# Crystals that contain selenium: effective hole mass and minimum direct gap

The table holds calculated effective hole mass and minimum direct gap. It covers 10 crystals that contain selenium. The calculations used r2SCAN+D3(BJ) in VASP. The atomic positions and cells were relaxed with r2SCAN before this step.

```
crystal,hole mass (mₑ),minimum direct gap (eV)
RbBSe3 (P2_1/c),1.199,2.00
Be2SeS (I-42d),0.570,3.28
Ge4Se7S (C2),0.537,2.32
LuAgSeS (I4_1md),0.525,2.23
Zn5PbSe6 (P3m1),0.446,1.34
Zn2Cd2SeS3 (R3m),0.435,0.97
Zn3HgSe2S2 (Pmm2),0.294,1.13
Cd3HgSe2S2 (Pmm2),0.238,0.72
Cd5Te2SeS2 (R3m),0.232,0.44
Cd5Te4Se (I-4),0.211,1.09
```

- The effective hole mass ranges from 0.211 mₑ for Cd5Te4Se to 1.199 mₑ for RbBSe3.
- In most cases a larger minimum direct gap goes with a larger effective hole mass. This is a tendency, not a law.
- Compare Ge4Se7S and RbBSe3. The minimum direct gap of Ge4Se7S is larger: 2.32 eV against 2.00 eV. But its effective hole mass is smaller: 0.537 mₑ against 1.199 mₑ.
- Cd5Te4Se and Cd3HgSe2S2 form a further exception. With 1.09 eV, Cd5Te4Se has a larger minimum direct gap than Cd3HgSe2S2 with 0.72 eV. But the effective hole mass of Cd5Te4Se is smaller: 0.211 mₑ for Cd5Te4Se, 0.238 mₑ for Cd3HgSe2S2.
- The mean effective hole mass is 0.279 mₑ for the 4 crystals that contain cadmium, and 0.595 mₑ for the rest.